### Computed density and formation energy of crystals that contain aluminium

For 19 crystals that contain aluminium, the table gives the density and formation energy as calculated with PBEsol. The calculations were run in VASP.

| crystal | density (g/cm³) | formation energy (eV/atom) |
|---|---|---|
| GaAlSb2 (P2/m) | 4.8 | 0.003 |
| AlAg (NiAs type) | 6.9 | -0.076 |
| Al2Ga3InSb6 (P3m1) | 5.1 | -0.096 |
| Al2Ga4Sb3P3 (Pm) | 4.5 | -0.208 |
| Al2CoCu3 (P4mm) | 7.1 | -0.213 |
| Al5GaSb3As3 (P3m1) | 4.2 | -0.217 |
| AlGa3SbAs3 (P3m1) | 5.0 | -0.227 |
| Al3Ga2As4P (Imm2) | 4.1 | -0.402 |
| AlGa4AsP4 (Cm) | 4.1 | -0.413 |
| ZrAlWC (P3m1) | 8.9 | -0.414 |
| KAlTe2 (P3m1) | 3.5 | -0.437 |
| AlAuSeS (I2_12_12_1) | 6.3 | -0.515 |
| AlGa3PN3 (Cm) | 4.9 | -0.522 |
| AlGaSe3 (R-3) | 5.3 | -0.611 |
| Na2AlBSe4 (I-4) | 3.7 | -0.738 |
| Al4InBN6 (P3m1) | 4.2 | -0.974 |
| ScAlN2 (Pna2_1) | 3.5 | -1.619 |
| AlInCu2W4O16 (C2) | 7.9 | -2.001 |
| YAl2GaO6 (R3) | 5.1 | -2.901 |

GaAlSb2 has the highest formation energy in the table, 0.003 eV/atom, and YAl2GaO6 the lowest, -2.901 eV/atom. In this table, the density and the formation energy are not related in any clear way. Taking the 5 crystals that contain antimony on their own, their formation energy averages -0.149 eV/atom, against -0.845 eV/atom for the rest.